**Cobalt-doped crystals: change in volume per atom and distance to the site's neighbours**

For 16 cobalt-doped crystals, we calculated the change in volume per atom and distance to the site's neighbours. The calculations used EAM and were carried out in LAMMPS.

```
crystal	crystal structure	defect	change in volume (%)	mean distance to neighbours (Å)
Ag	fcc	Co-doped, cell of 27 atoms	-1.281	2.84
Au	fcc	Co-doped, cell of 27 atoms	-1.277	2.83
AuPt3	Cu3Au type	Co-doped, cell of 32 atoms	-1.226	2.73
Ti	hcp	Co-doped, cell of 36 atoms	-1.175	2.88
Pt	fcc	Co-doped, cell of 27 atoms	-1.120	2.73
Ta	bcc	Co-doped, cell of 32 atoms	-1.091	2.80
Pd	fcc	Co-doped, cell of 27 atoms	-0.767	2.72
PtMo3	Pm-3n	Co-doped, cell of 32 atoms	-0.607	2.79
Cu3Pt	Cu3Au type	Co-doped, cell of 32 atoms	-0.445	2.53
AlPt	P2_13	Co-doped, cell of 64 atoms	-0.398	2.60
CuAu3	P4/mmm	Co-doped, cell of 32 atoms	-0.203	2.74
NiCu	P4/mmm	Co-doped, cell of 32 atoms	0.045	2.52
Ni5Pd	C2/m	Co-doped, cell of 36 atoms	0.062	2.56
ZrNi5	F-43m	Co-doped, cell of 24 atoms	0.087	2.78
Ta2Ni	I4/mcm	Co-doped, cell of 24 atoms	0.236	2.60
ZrNi2	cubic Laves	Co-doped, cell of 24 atoms	0.240	2.43
```

The distance to the site's neighbours is largest for Co-doped Ti (2.88 Å) and smallest for Co-doped ZrNi2 (2.43 Å). There is a clear tendency here. The distance to the site's neighbours is usually smaller when the change in volume per atom is larger. Co-doped ZrNi5 and Co-doped Cu3Pt break the pattern. The change in volume per atom of Co-doped ZrNi5, 0.087 %, is larger than the −0.445 % of Co-doped Cu3Pt. Even so, its distance to the site's neighbours is larger: 2.78 Å against 2.53 Å. Co-doped PtMo3 and Co-doped AuPt3 also go against the trend. Co-doped PtMo3 has the larger change in volume per atom, at −0.607 % against −1.226 %. Yet its distance to the site's neighbours of 2.79 Å is larger than the 2.73 Å of Co-doped AuPt3. Among the crystals, 5 contain nickel. Their mean distance to the site's neighbours is 2.58 Å, compared with 2.74 Å for the others.